Calculated change in volume per atom and distance to the site's neighbours of silicon-doped crystals that contain arsenic

Listed here are 19 silicon-doped crystals that contain arsenic with their change in volume per atom and distance to the site's neighbours, each obtained from a PBEsol calculation in GPAW 26.7.0.

```
crystal,crystal structure,defect,change in volume (%),mean distance to neighbours (Å)
Al2BAs3,P3m1,"Si-doped, cell of 24 atoms",-0.57,1.996
B12AsP,R3m,"Si-doped, cell of 56 atoms",1.96,2.015
B3SbAs2,P3m1,"Si-doped, cell of 24 atoms",-0.66,2.058
CuAsS,Pnma,"Si-doped, cell of 24 atoms",-0.93,2.337
AlBAs2,P3m1,"Si-doped, cell of 36 atoms",-0.59,2.342
Al5B2As5P2,R3m,"Si-doped, cell of 42 atoms",-0.65,2.346
GaB2As3,P3m1,"Si-doped, cell of 24 atoms",3.96,2.371
Ga2SbAs,P3m1,"Si-doped, cell of 36 atoms",-1.58,2.408
GaAlAs2,Cm,"Si-doped, −0.8% biaxial strain in the (100) plane, cell of 32 atoms",0.35,2.416
Ga5InAs6,Pmm2,"Si-doped, cell of 24 atoms",0.42,2.417
AlGa3SbAs3,Pmm2,"Si-doped, cell of 32 atoms",-0.14,2.417
GaInAs2,P-4m2,"Si-doped, cell of 32 atoms",0.29,2.423
AlGa2Sb2As,P3m1,"Si-doped, cell of 24 atoms",-2.27,2.425
Al3SbAs2,P3m1,"Si-doped, cell of 24 atoms",-2.28,2.430
Al2Ga3SbAs4,R3m,"Si-doped, cell of 30 atoms",0.04,2.432
Ga6SbAs5,P3m1,"Si-doped, cell of 36 atoms",0.23,2.432
Ga2In2SbAs3,R3m,"Si-doped, cell of 32 atoms",0.23,2.472
AlIn2AsP2,I-4m2,"Si-doped, cell of 30 atoms",-0.17,2.541
ZrTiAs2,P-6m2,"Si-doped, cell of 32 atoms",0.00,2.730
```

No clear connection between change in volume per atom and distance to the site's neighbours appears in these results. The largest distance to the site's neighbours in the table belongs to Si-doped ZrTiAs2, at 2.730 Å, and the smallest to Si-doped Al2BAs3, at 1.996 Å. For the rest of the table the mean distance to the site's neighbours is 2.452 Å, whereas the 6 crystals that contain boron average 2.188 Å.